Band gaps of crystals of space group P-43m that contain phosphorus

This table presents the band gaps of 15 crystals of space group P-43m that contain phosphorus. The values were computed with HSE06@PBE using GPAW. Before the calculations, the structures were relaxed with PBE. The column for mean atomic mass follows from the formula of each crystal and does not depend on the calculations.

| crystal | band gap (eV) | mean atomic mass (u) |
|---|---|---|
| Y3ZnTlP4 | 1.473 | 73.4 |
| B4SbP3 | 1.593 | 32.2 |
| Al3InP4 | 2.436 | 40.0 |
| Al4As3P | 2.039 | 45.5 |
| Al3GaP4 | 2.346 | 34.3 |
| Al4P3N | 1.319 | 26.9 |
| AlIn3P4 | 1.743 | 61.9 |
| Li4Zn3CdP4 | 2.042 | 38.4 |
| GaB3P4 | 1.151 | 28.3 |
| Li4Zn4AsP3 | 1.696 | 38.1 |
| Li4ZnCd3P4 | 1.502 | 46.2 |
| Al4Sb3P | 1.376 | 63.0 |
| AlGa3P4 | 2.290 | 45.0 |
| Ga4AsP3 | 1.919 | 55.8 |
| Al4AsP3 | 1.995 | 34.5 |

Within this set, the mean atomic mass does not follow the band gap in any recognizable way. For Y3ZnTlP4 the band gap is 1.473 eV and for Li4ZnCd3P4 it is 1.502 eV, nearly the same value, but the mean atomic mass is 73.4 u for the former and 46.2 u for the latter.